Crystals that contain zinc: elastic constant C12 and shear modulus

Listed are 13 crystals that contain zinc. For each, elastic constant C12 and shear modulus were calculated with SevenNet-0, using SevenNet 0.13.0.

| crystal | C12 (GPa) | shear modulus (GPa) |
|---|---|---|
| Mg4ZnCdO6 (P-3m1) | 103 | 68.0 |
| ScZnAlO4 (R3m) | 126 | 63.3 |
| Sc2ZnO4 (spinel) | 112 | 61.9 |
| Zn4AlInO7 (P6_3/mmc) | 122 | 46.6 |
| Zn2Be2SeS3 (P3m1) | 51 | 33.5 |
| MgZn2CdO4 (R3m) | 85 | 30.9 |
| Zn3CdS4 (P-43m) | 55 | 26.1 |
| Zn2CdHgS4 (P3m1) | 45 | 19.7 |
| Li2Zn2PN (R3m) | 68 | 16.3 |
| ZnAg2SiS4 (I-42m) | 44 | 14.3 |
| Li2Zn3Te4 (P-43m) | 26 | 13.2 |
| MgZn5Cd2Te8 (P3m1) | 33 | 13.0 |
| ZnCd3Te4 (P-43m) | 31 | 10.6 |

In most cases, the higher the elastic constant C12, the higher the shear modulus. Zn4AlInO7 departs from the tendency relative to Mg4ZnCdO6: elastic constant C12 122 GPa against 103 GPa, shear modulus 46.6 GPa against 68.0 GPa. Its shear modulus is thus lower although its elastic constant C12 is higher. The 5 crystals that contain oxygen have a mean elastic constant C12 of 110 GPa. For the others, the mean is 44 GPa. Elastic constant C12 ranges from 26 GPa for Li2Zn3Te4 to 126 GPa for ScZnAlO4.